## Density of states near the Fermi level and work function for films with (10-10) faces

This table holds calculated density of states near the Fermi level and work function for 9 films with (10-10) faces. The method was AM05, and the program was SIESTA. Geometry relaxation was done separately, using PBE.

```json
[
  {"crystal": "FePd(10-10)", "crystal structure": "R-3m", "film": "6.3 Å", "DOS within 0.2 eV of the Fermi level (states/eV per atom)": 0.87, "work function (eV)": 4.57},
  {"crystal": "YRe2(10-10)", "crystal structure": "P6_3/mmc", "film": "14.1 Å", "DOS within 0.2 eV of the Fermi level (states/eV per atom)": 0.76, "work function (eV)": 2.51},
  {"crystal": "Ti2CN(10-10)", "crystal structure": "P-3m1", "film": "5.2 Å", "DOS within 0.2 eV of the Fermi level (states/eV per atom)": 0.67, "work function (eV)": 2.35},
  {"crystal": "TiTaB2(10-10)", "crystal structure": "R-3m", "film": "4.7 Å", "DOS within 0.2 eV of the Fermi level (states/eV per atom)": 0.61, "work function (eV)": 3.43},
  {"crystal": "Li2Ga4PtRh(10-10)", "crystal structure": "R-3m", "film": "3.8 Å", "DOS within 0.2 eV of the Fermi level (states/eV per atom)": 0.55, "work function (eV)": 3.41},
  {"crystal": "NbReSi(10-10)", "crystal structure": "P-62m", "film": "11.9 Å", "DOS within 0.2 eV of the Fermi level (states/eV per atom)": 0.52, "work function (eV)": 4.20},
  {"crystal": "MgIn5(10-10)", "crystal structure": "P-62m", "film": "10.1 Å", "DOS within 0.2 eV of the Fermi level (states/eV per atom)": 0.47, "work function (eV)": 3.76},
  {"crystal": "HfN(10-10)", "crystal structure": "NiAs type", "film": "10.9 Å", "DOS within 0.2 eV of the Fermi level (states/eV per atom)": 0.38, "work function (eV)": 3.07},
  {"crystal": "TaN(10-10)", "crystal structure": "P-62m", "film": "16.6 Å", "DOS within 0.2 eV of the Fermi level (states/eV per atom)": 0.25, "work function (eV)": 3.90}
]
```

Plotted against the work function, the density of states near the Fermi level shows no clear pattern. Top of the range in density of states near the Fermi level: FePd(10-10), 0.87 states/eV per atom. Bottom: TaN(10-10), 0.25 states/eV per atom.